Calculated mean nearest-neighbour distance, formation energy, maximum zone-centre phonon frequency without LO shift and lattice thermal conductivity at 300 K for 13 crystals that contain arsenic are tabulated here. Method: r2SCAN, program: unnamed code.

\begin{tabular}{lrrrrr}
\hline
crystal & structure & mean nearest-neighbour distance (Å) & formation energy (eV/atom) & max. phonon at Γ, no LO shift (cm⁻¹) & lattice thermal conductivity at 300 K (W/(m K)) \\
\hline
B3SbAsP & P3m1 & 2.040 & 0.0246 & 760 & 157 \\
Al3GaAsP3 & Pmm2 & 2.384 & -0.6562 & 464 & 47 \\
Zn2SiGeAs4 & I-4 & 2.398 & -0.2571 & 384 & 19 \\
AlIn2As2P & Cm & 2.464 & -0.4736 & 410 & 20 \\
Ga4SbAs3 & Amm2 & 2.477 & -0.3626 & 259 & 25 \\
CdGeAs2 & I-42d & 2.496 & -0.1553 & 262 & 7 \\
AlGaIn2As4 & P-4m2 & 2.515 & -0.4443 & 359 & 20 \\
Ga5Sb3As2 & Imm2 & 2.529 & -0.3009 & 253 & 21 \\
MgSnAsP & I2\_12\_12\_1 & 2.557 & -0.4146 & 338 & 13 \\
Al2In2BiAs3 & Amm2 & 2.562 & -0.3357 & 339 & 11 \\
Ga7Sb6As & R3m & 2.609 & -0.2483 & 251 & 22 \\
In5Sb2As3 & Imm2 & 2.680 & -0.3173 & 218 & 11 \\
In2BiAs & I-42d & 2.728 & -0.2157 & 206 & 5 \\
\hline
\end{tabular}

Crystals with a larger mean nearest-neighbour distance mostly have a lower maximum zone-centre phonon frequency without LO shift. The comparison between Al2In2BiAs3 and Ga4SbAs3 breaks the pattern. The mean nearest-neighbour distance is 2.562 Å for Al2In2BiAs3 and 2.477 Å for Ga4SbAs3, but the maximum zone-centre phonon frequency without LO shift of Al2In2BiAs3, 339 cm⁻¹, is higher than the 259 cm⁻¹ found for Ga4SbAs3. The mean nearest-neighbour distance ranges from 2.040 Å for B3SbAsP to 2.728 Å for In2BiAs.